Density of states near the Fermi level, density and maximum zone-centre phonon frequency without LO shift of crystals that contain lanthanum

We report the density of states near the Fermi level, density and maximum zone-centre phonon frequency without LO shift of 8 crystals that contain lanthanum. The values were obtained from AM05 calculations in SIESTA. Unlike the other columns, the mean atomic mass was not calculated but taken from the formula.

| crystal | structure | DOS within 0.2 eV of the Fermi level (states/eV per atom) | density (g/cm³) | max. phonon at Γ, no LO shift (cm⁻¹) | mean atomic mass (u) |
|---|---|---|---|---|---|
| SrLa | R-3m | 1.683 | 4.470 | 112.0 | 113 |
| SrLa | WC type | 1.620 | 4.483 | 114.2 | 113 |
| LiLaCdSb2 | Pmmm | 0.369 | 6.519 | 382.5 | 100 |
| LaIn3 | Cu3Au type | 0.517 | 7.633 | 141.0 | 121 |
| LaFe2As2 | I4/mmm | 0.712 | 7.922 | 325.9 | 80 |
| LaPd2P2 | I4/mmm | 0.296 | 8.000 | 403.2 | 83 |
| LaBi3 | Cu3Au type | 0.553 | 10.270 | 103.5 | 191 |
| LaPb3 | Cu3Au type | 0.645 | 10.601 | 115.4 | 190 |

The highest maximum zone-centre phonon frequency without LO shift in the table belongs to LaPd2P2, at 403.2 cm⁻¹, and the lowest maximum zone-centre phonon frequency without LO shift to LaBi3, at 103.5 cm⁻¹. In most cases, the crystals with the higher maximum zone-centre phonon frequency without LO shift have the lower mean atomic mass.

The tendency does not hold for LaPb3 and SrLa (R-3m). Although LaPb3 has a higher maximum zone-centre phonon frequency without LO shift, 115.4 cm⁻¹ compared with 112.0 cm⁻¹, its mean atomic mass of 190 u is higher than the 113 u of SrLa (R-3m). Despite a similar maximum zone-centre phonon frequency without LO shift, 114.2 cm⁻¹ for SrLa (WC type) and 115.4 cm⁻¹ for LaPb3, the two crystals differ clearly in mean atomic mass: 113 u against 190 u.